Fermi velocity, net spin moment per atom, degree of spin polarisation near the Fermi level and density of states near the Fermi level of crystals that contain palladium

Data: Fermi velocity, net spin moment per atom, degree of spin polarisation near the Fermi level and density of states near the Fermi level of 7 crystals that contain palladium, each value calculated in FLEUR with PBE. The geometries come from an earlier relaxation with PBEsol.

```
crystal   structure  mean Fermi velocity (×10⁵ m/s)  net moment per atom (μB)  degree of spin polarisation (%)  DOS within 0.2 eV of the Fermi level (states/eV per atom)
Fe2CoPd      P4/mmm                            3.67                       1.8                               64                                                       0.94
CoPd      NiAs type                            3.35                       1.1                               74                                                       1.00
FeCoAuPd       Pmmm                            3.17                       1.3                               64                                                       0.83
FeCo2Pd        P2/m                            3.08                       1.6                               68                                                       0.86
Fe2CoPd        Pmmm                            2.90                       1.8                               70                                                       0.99
Ni2Pd          Immm                            2.52                       0.6                               81                                                       1.57
Fe3Pd         Fm-3m                            2.52                       2.1                               70                                                       0.95
```

The density of states near the Fermi level and the degree of spin polarisation near the Fermi level tend to rise together. Compare Fe2CoPd (P4/mmm) with FeCo2Pd: the density of states near the Fermi level is 0.94 states/eV per atom and 0.86 states/eV per atom, so Fe2CoPd (P4/mmm) has the higher density of states near the Fermi level. The degree of spin polarisation near the Fermi level of Fe2CoPd (P4/mmm) (64 %) is nevertheless lower than that of FeCo2Pd (68 %). In the table, Ni2Pd has the highest density of states near the Fermi level, at 1.57 states/eV per atom, and FeCoAuPd has the lowest density of states near the Fermi level, at 0.83 states/eV per atom.